We calculated the band gaps of 9 crystals of space group I4/mmm with HSE06@PBE in GPAW 26.7.0. The table gives the values. The crystal structures had been relaxed beforehand with PBEsol. The column for mean atomic mass was filled in from the formulas, not from the calculations.

\begin{tabular}{lrr}
\hline
crystal & mean atomic mass (u) & band gap (eV) \\
\hline
Pb4Se3S & 137.22 & 0.498 \\
Ba4ZrHfPb2O12 & 71.27 & 1.622 \\
Li2PdH4 & 17.76 & 2.087 \\
Cs4Li2GaInCl12 & 57.77 & 2.165 \\
Ba4Zr2SnPbO12 & 62.48 & 2.775 \\
Mg5Zn3O8 & 27.85 & 3.935 \\
SrLi2Ta2O7 & 47.95 & 4.030 \\
K2MgH4 & 15.22 & 4.571 \\
K2CaH4 & 17.47 & 4.646 \\
\hline
\end{tabular}

The band gap ranged from 0.498 eV for Pb4Se3S to 4.646 eV for K2CaH4, so these two crystals had the smallest and the largest band gap in the set. Crystals with a higher mean atomic mass mostly had a smaller band gap. Ba4Zr2SnPbO12 did not follow this tendency. Its mean atomic mass was higher than that of Li2PdH4 (62.48 u against 17.76 u), yet its band gap was larger, at 2.775 eV against 2.087 eV. A nearly equal mean atomic mass did not mean a similar band gap: Li2PdH4 (17.76 u) and K2CaH4 (17.47 u) gave a band gap of 2.087 eV and 4.646 eV, respectively. Among the crystals in the table, 3 contain lead. Their mean band gap came to 1.632 eV, while the remaining crystals averaged 3.572 eV. These calculations did not show whether all of these crystals can be made, and some of them exist only on paper.